The densities of states near the Fermi level of crystals that contain silicon

For this part of the work we calculated the densities of states near the Fermi level of 13 crystals that contain silicon, using PW91 as implemented in FLEUR, and the results are collected in the table below. Structural relaxation had already been carried out with PBE before these values were calculated. The column for mean atomic mass is derived from the formulas alone and required no calculation.

```
crystal,structure,mean atomic mass (u),DOS within 0.2 eV of the Fermi level (states/eV per atom)
CoNiRuSi6,P3m1,43.0,0.37
PdPt2RuSi4,Pm,88.7,0.28
RhSi,P2_1/c,65.5,0.09
HfNiSi2Ge2,F222,73.1,0.57
PdPtSi2,Pmc2_1,89.4,0.25
Si2Pb,P3m1,87.8,0.10
Zr4Si3Ge,P2/m,65.2,0.41
NiSi,Pnma,43.4,0.29
PtIrSi2,Pmc2_1,110.9,0.15
Ta6Si2B,P-62m,128.1,1.00
VNiSi2Ge2,F222,51.8,0.81
CoNi3Si4,Pm,43.4,0.29
Fe3Si,Fm-3m,48.9,0.76
```

No consistent trend links the mean atomic mass to the density of states near the Fermi level across these crystals.